Crystals that contain indium: density, volume per atom and maximum zone-centre phonon frequency without LO shift

The table listed the density, volume per atom and maximum zone-centre phonon frequency without LO shift of 9 crystals that contain indium, calculated with CHGNet 0.3.0 in the chgnet package.

| crystal | density (g/cm³) | volume per atom (Å³) | max. phonon at Γ, no LO shift (cm⁻¹) |
|---|---|---|---|
| MnInF4 (P-43m) | 3.6 | 18.902 | 478.98 |
| CsInWMoO8 (P3m1) | 4.1 | 22.020 | 918.14 |
| In2S3 (R-3) | 4.6 | 23.756 | 228.28 |
| In2Se3 (Imm2) | 5.0 | 31.253 | 157.49 |
| GaInCuO4 (R3m) | 6.2 | 11.995 | 538.20 |
| InCu3O2 (R-3m) | 6.3 | 14.793 | 490.08 |
| InNi2SbO6 (R3) | 6.5 | 11.478 | 575.23 |
| YIn3 (Cu3Au type) | 7.2 | 25.160 | 70.25 |
| LuIn3 (Cu3Au type) | 8.8 | 24.465 | 59.76 |

- CsInWMoO8 showed the highest maximum zone-centre phonon frequency without LO shift in the table (918.14 cm⁻¹), while the lowest maximum zone-centre phonon frequency without LO shift, 59.76 cm⁻¹, was found for LuIn3.
- The crystals with the higher maximum zone-centre phonon frequency without LO shift generally had the smaller volume per atom.
- The tendency did not hold for CsInWMoO8 and GaInCuO4. With a higher maximum zone-centre phonon frequency without LO shift (918.14 cm⁻¹ against 538.20 cm⁻¹), CsInWMoO8 nevertheless had the larger volume per atom of the two (22.020 Å³ against 11.995 Å³).
- A mean maximum zone-centre phonon frequency without LO shift of 630.41 cm⁻¹ was found for the 4 crystals that contain oxygen, compared with 198.95 cm⁻¹ for the remainder.